Calculated values of band gap, ionisation energy and electron affinity for sheets that contain selenium

Using GPAW, PBE+D3(BJ) calculations were carried out for 10 sheets that contain selenium. The table holds their calculated band gap, ionisation energy and electron affinity.

| crystal | form | band gap (eV) | ionisation energy (eV) | electron affinity (eV) |
|---|---|---|---|---|
| TiSn3Se8 | 2 layers | 0.17 | 5.9 | 5.78 |
| SnSe2 | turned 180°, Se over Se | 0.63 | 5.9 | 5.30 |
| Hf4Se3S5 | 3 layers | 0.72 | 5.9 | 5.16 |
| Bi4TeSe5 | single layer | 0.93 | 5.9 | 4.92 |
| Bi2Se3 | turned 180°, Se over Se | 0.68 | 5.7 | 5.00 |
| Pt5Se8S2 | single layer | 1.28 | 5.6 | 4.35 |
| Pt3SnSe6S2 | single layer | 0.87 | 5.4 | 4.53 |
| Bi4Te4SeS | single layer | 0.94 | 5.4 | 4.44 |
| Sb2Se3 | turned 180°, Se over a deeper Se | 0.31 | 5.1 | 4.84 |
| Sb2TeSe2 | 3 layers | 0.34 | 5.0 | 4.65 |

The largest band gap in the table belonged to Pt5Se8S2 (1.28 eV), the smallest to TiSn3Se8 (0.17 eV). Crystals with a larger electron affinity mostly had a smaller band gap. An exception appeared between Hf4Se3S5 and Sb2Se3. The electron affinity was 5.16 eV for Hf4Se3S5 and 4.84 eV for Sb2Se3, but the band gap was 0.72 eV and 0.31 eV, so the band gap of Hf4Se3S5 was larger. Likewise, Bi4TeSe5 showed the larger electron affinity (4.92 eV, compared with 4.65 eV for Sb2TeSe2), while its band gap was larger (0.93 eV, compared with 0.34 eV).